Shear modulus, elastic constant C12 and elastic constant C33 computed for crystals that contain arsenic

I calculated the shear modulus, elastic constant C12 and elastic constant C33 of 12 crystals that contain arsenic with MACE-MPA-0, using MACE, and the values are collected in the table below. I added the mean atomic mass for comparison, but it comes straight from the formula rather than from the calculations.

<table>
<tr><th>crystal</th><th>structure</th><th>mean atomic mass (u)</th><th>shear modulus (GPa)</th><th>C12 (GPa)</th><th>C33 (GPa)</th></tr>
<tr><td>FeNi2AsO6</td><td>R3</td><td>34.41</td><td>90</td><td>162.66</td><td>325</td></tr>
<tr><td>Hf3As2S3</td><td>P-62m</td><td>97.69</td><td>33</td><td>82.34</td><td>130</td></tr>
<tr><td>LaFe2As2</td><td>I4/mmm</td><td>80.09</td><td>43</td><td>80.80</td><td>128</td></tr>
<tr><td>Al8As4P3N</td><td>R3m</td><td>38.90</td><td>34</td><td>64.24</td><td>152</td></tr>
<tr><td>GaAl3As4</td><td>P3m1</td><td>56.29</td><td>34</td><td>62.25</td><td>155</td></tr>
<tr><td>MgGeAs2</td><td>I-42d</td><td>61.69</td><td>20</td><td>52.85</td><td>60</td></tr>
<tr><td>Al4SbAs2P</td><td>R3m</td><td>51.31</td><td>33</td><td>52.34</td><td>136</td></tr>
<tr><td>HfCdAs2O8</td><td>I-4m2</td><td>47.39</td><td>49</td><td>52.02</td><td>337</td></tr>
<tr><td>AlGaIn2As4</td><td>P-42m</td><td>78.25</td><td>25</td><td>49.15</td><td>82</td></tr>
<tr><td>Sc4AlGaAs6</td><td>P3m1</td><td>60.51</td><td>14</td><td>46.57</td><td>85</td></tr>
<tr><td>MgHgPb2As4</td><td>I-4</td><td>117.37</td><td>9</td><td>38.39</td><td>57</td></tr>
<tr><td>LiGaAsI</td><td>R3m</td><td>69.62</td><td>15</td><td>22.32</td><td>45</td></tr>
</table>

Where the elastic constant C33 is higher, the shear modulus is mostly higher as well. Al4SbAs2P and LaFe2As2 don't fit the trend. Although Al4SbAs2P has the higher elastic constant C33 (136 GPa versus 128 GPa), its shear modulus is lower: 33 GPa against 43 GPa. The shear modulus ranges from 9 GPa for MgHgPb2As4 up to 90 GPa for FeNi2AsO6.